### Computed distance to the site's neighbours, change in volume per atom and maximum gap near the Fermi level for point defects in crystals that contain scandium

For 7 point defects in crystals that contain scandium, the distance to the site's neighbours, change in volume per atom and maximum gap near the Fermi level were calculated in VASP 6.6.1 with PBEsol, and the table collects the results.

```
crystal    crystal structure                      defect  mean distance to neighbours (Å)  change in volume (%)  max. gap near the Fermi level (eV)
ScAlGaN3                I4mm  Cd-doped, cell of 30 atoms                             2.29                   2.5                               0.785
Sc3In5N8                Cmm2                      10% Zn                             2.05                  -1.5                               0.885
LaSc2BiO6                 R3                      25% Zr                             2.10                   0.1                               1.847
Y2ScGaN4                R-3m  Al-doped, cell of 32 atoms                             2.20                  -0.7                               0.693
Sc3AlN4                 R-3m  Cd-doped, cell of 32 atoms                             2.28                   2.9                               0.357
Sc2AlN3                P-3m1  Zn-doped, cell of 24 atoms                             2.19                   1.3                               0.552
ScAlGa2O6                 R3                     8.33% N                             2.03                   1.2                               2.803
```

The distance to the site's neighbours ranged from 2.03 Å for ScAlGa2O6 with 8.33% N to 2.29 Å for Cd-doped ScAlGaN3. As a tendency, crystals with a larger maximum gap near the Fermi level showed a smaller distance to the site's neighbours. This did not hold for Cd-doped ScAlGaN3 and Zn-doped Sc2AlN3. Cd-doped ScAlGaN3 had a larger maximum gap near the Fermi level (0.785 eV, against 0.552 eV for Zn-doped Sc2AlN3), and yet its distance to the site's neighbours was larger: 2.29 Å against 2.19 Å.